# Crystals of space group Fmmm that contain molybdenum: density of states near the Fermi level, density and lattice parameter a

The following table gathers 7 crystals of space group Fmmm that contain molybdenum, together with their density of states near the Fermi level, density and lattice parameter a as calculated at the PBE level in CP2K.

```
crystal  DOS within 0.2 eV of the Fermi level (states/eV per atom)  density (g/cm³)  a (Å)
TiMo2                                                         1.06              8.3   3.16
ReMo2                                                         0.89             13.4   3.14
NbMo2                                                         0.54              9.6   3.20
TaMo2                                                         0.53             12.5   3.20
W2Mo                                                          0.51             16.1   3.17
Al3Mo2                                                        0.45              5.7   3.26
VMo2Si6                                                       0.35              5.7   4.52
```

On the whole, the density falls as the lattice parameter a rises: where the lattice parameter a is larger, the density is usually lower. Contrary to this tendency, TaMo2 has a larger lattice parameter a than TiMo2 (3.20 Å against 3.16 Å), while its density is higher (12.5 g/cm³ against 8.3 g/cm³). With lattice parameters a of 3.20 Å and 3.17 Å, NbMo2 and W2Mo are practically alike in this respect, but their densities of 9.6 g/cm³ and 16.1 g/cm³ are clearly apart.